# Calculated surface energy and mean nearest-neighbour distance for films that contain carbon

For 9 films that contain carbon, the surface energy and mean nearest-neighbour distance given here come from MACE-MPA-0 calculations run in MACE 0.3.16.

```
crystal           crystal structure    film  surface energy (J/m²)  mean nearest-neighbour distance (Å)
TaNb2C3(010)                   Immm   6.7 Å                  1.761                                2.177
Co2C(100)                      Pnnm  10.7 Å                  2.265                                1.869
VAlC2(11-20)                   P3m1   6.8 Å                  1.999                                1.901
TiMo3C2N2(11-20)              P-3m1   4.3 Å                  2.297                                2.038
GeSn2C(11-20)                   R3m   5.8 Å                  0.323                                2.195
Sc2CO(11-20)                  P-6m2   5.7 Å                  1.369                                2.111
CO2(001)                   P4_12_12   7.1 Å                 −0.452                                1.326
Cs2PtC2(11-20)                P-3m1   5.8 Å                  0.133                                2.214
TaSiC2(11-20)                  P3m1   9.6 Å                  1.643                                1.900
```

The surface energy of TiMo3C2N2(11-20), 2.297 J/m², is the highest surface energy listed, while that of CO2(001), −0.452 J/m², is the lowest surface energy. In this set, mean nearest-neighbour distances and surface energies vary without any clear connection. TaNb2C3(010) and GeSn2C(11-20) have nearly the same mean nearest-neighbour distance (2.177 Å and 2.195 Å) but clearly different surface energies (1.761 J/m² and 0.323 J/m²).